# Crystals that contain bromine, elastic constant C12 and maximum zone-centre phonon frequency without LO shift

The table below gives elastic constant C12 and maximum zone-centre phonon frequency without LO shift for 6 crystals that contain bromine, all calculated with PET-OMAD-S+D3(BJ) using UPET 0.3.1.

| crystal | structure | C12 (GPa) | max. phonon at Γ, no LO shift (cm⁻¹) |
|---|---|---|---|
| Zn2BrN | P3m1 | 73.29 | 599.6 |
| Zn2PBr | R3m | 52.45 | 371.3 |
| Cs2Sn2Br3Cl3 | P4mm | 6.27 | 213.2 |
| WPBr | R3m | 51.24 | 398.4 |
| Rb2GeSnBr6 | P4/mmm | 5.93 | 164.8 |
| Ca2BrCl3 | P-6m2 | 34.05 | 306.7 |

Of all entries, Zn2BrN has the highest maximum zone-centre phonon frequency without LO shift, at 599.6 cm⁻¹, and Rb2GeSnBr6 has the lowest, at 164.8 cm⁻¹. Crystals with a higher maximum zone-centre phonon frequency without LO shift mostly have a higher elastic constant C12 as well, though not in every case. One exception is WPBr: its maximum zone-centre phonon frequency without LO shift is higher than that of Zn2PBr (398.4 cm⁻¹ against 371.3 cm⁻¹), yet its elastic constant C12 is lower (51.24 GPa against 52.45 GPa).